**Minimum optical phonon frequency and maximum zone-centre phonon frequency without LO shift computed for a set of crystals that contain tellurium**

This table holds the minimum optical phonon frequency and maximum zone-centre phonon frequency without LO shift for 7 crystals that contain tellurium. None of it is measured: the numbers were computed with PET-OMat-S, using UPET 0.3.1.

```
crystal      structure  min. optical phonon at Γ (cm⁻¹)  max. phonon at Γ, no LO shift (cm⁻¹)
Ge4TeSe2S       P4/mmm                           −136.2                                 178.6
CuAuTe2           R-3m                            −57.2                                 125.8
Pb7Te2S5          C2/m                            −32.5                                 203.8
CuAgHgGeTe4       Ama2                             19.9                                 179.3
Zn3HgTe3S         P3m1                             22.2                                 286.1
MgMnTeSe            Cm                             45.4                                 240.1
ZnCu2GeTe4       I-42m                             51.2                                 213.0
```

Of all the entries, ZnCu2GeTe4 has the highest minimum optical phonon frequency, at 51.2 cm⁻¹, and Ge4TeSe2S has the lowest, at −136.2 cm⁻¹. If you sort by maximum zone-centre phonon frequency without LO shift, you will see the minimum optical phonon frequency climb along with it for most of the crystals, though not for every one. For Zn3HgTe3S and ZnCu2GeTe4 the rule breaks down. The maximum zone-centre phonon frequency without LO shift is 286.1 cm⁻¹ for Zn3HgTe3S and 213.0 cm⁻¹ for ZnCu2GeTe4, while the minimum optical phonon frequency is 22.2 cm⁻¹ for Zn3HgTe3S and 51.2 cm⁻¹ for ZnCu2GeTe4, so the minimum optical phonon frequency of Zn3HgTe3S is lower. Although Ge4TeSe2S and CuAgHgGeTe4 are close in maximum zone-centre phonon frequency without LO shift (178.6 cm⁻¹ and 179.3 cm⁻¹), they are well apart in minimum optical phonon frequency (−136.2 cm⁻¹ and 19.9 cm⁻¹). For those new to these tables: negative frequencies are how imaginary modes are written here. Any such mode tells us the structure is not stable as built.